For 18 crystals that contain nickel, MS2 calculations in VASP yield the net spin moment per atom and density of states near the Fermi level shown in the table. Before these runs, PBEsol relaxes each crystal structure. The mean atomic mass column reflects the formula of each crystal, not a computed value.

```
crystal     structure  net moment per atom (μB)  mean atomic mass (u)  DOS within 0.2 eV of the Fermi level (states/eV per atom)
CoNiCuPt         Pmmm                      0.76                    94                                                       0.58
FeCoNiPt         Pmmm                      1.47                    92                                                       0.36
MnCoNiPt         Pmmm                      1.56                    92                                                       0.80
AlCoNiPt         Pmmm                      0.50                    85                                                       0.57
MnCoNi3Pd3      P-4m2                      1.14                    76                                                       0.52
Mn2Ni4HgSi       R-3m                      1.09                    72                                                       0.62
FeCoNiPd         Pmmm                      1.45                    70                                                       0.34
Co3Ni3Ru2       P-4m2                      1.19                    69                                                       0.82
Co3Ni2Ru         Pmmm                      1.06                    66                                                       0.93
Co3Ni3Cu2       P-4m2                      0.92                    60                                                       0.69
CoNi5            C2/m                      0.89                    59                                                       0.39
FeCoNi2          Pmm2                      1.46                    58                                                       0.40
FeCoNi2         I-4m2                      1.45                    58                                                       0.71
MnFeNi6        P4/mmm                      1.36                    58                                                       0.41
FeNi2          I4/mmm                      1.35                    58                                                       0.59
Fe3CoNi2         P3m1                      1.56                    57                                                       0.81
Mn3Ni3AsP2        P-6                      0.84                    53                                                       0.56
NiGe3S4          Pmmm                      0.22                    51                                                       0.25
```

FeCoNi2 (Pmm2) and FeCoNi2 (I-4m2) have nearly the same net spin moment per atom, 1.46 μB and 1.45 μB, but clearly different densities of states near the Fermi level, 0.40 states/eV per atom and 0.71 states/eV per atom. We see no clear trend linking the net spin moment per atom to the density of states near the Fermi level in these data. The mean net spin moment per atom is 1.44 μB over the 7 crystals that contain iron and 0.92 μB over the others.